# Table of Young's modulus, bulk modulus and longitudinal speed of sound for elemental crystals

Listed are 10 elemental crystals with their Young's modulus, bulk modulus and longitudinal speed of sound, as calculated with optB88-vdW in CP2K.

| crystal | Young's modulus (GPa) | bulk modulus (GPa) | longitudinal speed of sound (km/s) |
|---|---|---|---|
| Re (fcc) | 467 | 364 | 5.4 |
| Ir (fcc) | 551 | 352 | 5.4 |
| Ru (fcc) | 460 | 309 | 6.8 |
| W (bcc) | 380 | 303 | 5.1 |
| Ta (bcc) | 177 | 197 | 4.1 |
| Nb (bcc) | 49 | 172 | 4.8 |
| Si (P6_3/mmc) | 158 | 88 | 8.8 |
| Ge (P6_3/mmc) | 98 | 55 | 4.7 |
| Sn (P6_3/mmc) | 51 | 33 | 3.4 |
| Te (P3_121) | 38 | 25 | 2.8 |

Young's modulus and longitudinal speed of sound tend to rise together, a higher Young's modulus mostly going with a higher longitudinal speed of sound. Although the Young's modulus of Re is higher than that of Si (467 GPa against 158 GPa), its longitudinal speed of sound is lower (5.4 km/s against 8.8 km/s). The comparison of Ta with Nb also runs counter to the tendency. The Young's modulus of Ta is higher (177 GPa against 49 GPa), while its longitudinal speed of sound (4.1 km/s) is lower than that of Nb (4.8 km/s).